All entries in the table come from PBEsol calculations in VASP 6.6.1 and give the mean nearest-neighbour distance and work function of 15 films that contain tantalum.

```
crystal           crystal structure                     film  mean nearest-neighbour distance (Å)  work function (eV)
TaW2(001)                      Fmmm                    6.7 Å                               2.7413                4.94
TaMo(010)                         –  14 Å, Ta at the surface                               2.7185                4.74
Ta7Al2W5(100)                     –  11 Å, Al at the surface                               2.7026                3.61
TiTaGe2(010)                   Amm2                    7.5 Å                               2.6216                3.79
TaAs2(100)                     C2/m                    4.1 Å                               2.5904                5.06
TaCu(10-10)                    R-3m                    4.0 Å                               2.5514                4.26
HfTaSi2(11-20)                 R-3m                    7.3 Å                               2.5225                4.49
TaAl2Cu2(0001)                    –  10 Å, Ta at the surface                               2.4778                3.79
TaSiAs(100)                  P4/nmm                    3.5 Å                               2.4671                4.85
TaP(11-20)                  WC type                    6.6 Å                               2.4603                4.28
TaIrSi(010)                    Pnma                    7.6 Å                               2.4563                4.95
TaNbAsP(010)                   Imm2                    3.4 Å                               2.4374                4.98
TaNbN2(100)                    Imm2                    8.8 Å                               2.1404                4.33
MgTa2CdN4(110)                    –   9 Å, Cd at the surface                               2.1271                2.84
Zr3Hf2Ta5N5(100)                  –   8 Å, Hf at the surface                               2.1147                4.00
```

Of all entries, TaW2(001) has the largest mean nearest-neighbour distance, at 2.7413 Å, and Zr3Hf2Ta5N5(100) the smallest mean nearest-neighbour distance, at 2.1147 Å. No clear trend connects work function with mean nearest-neighbour distance in this set.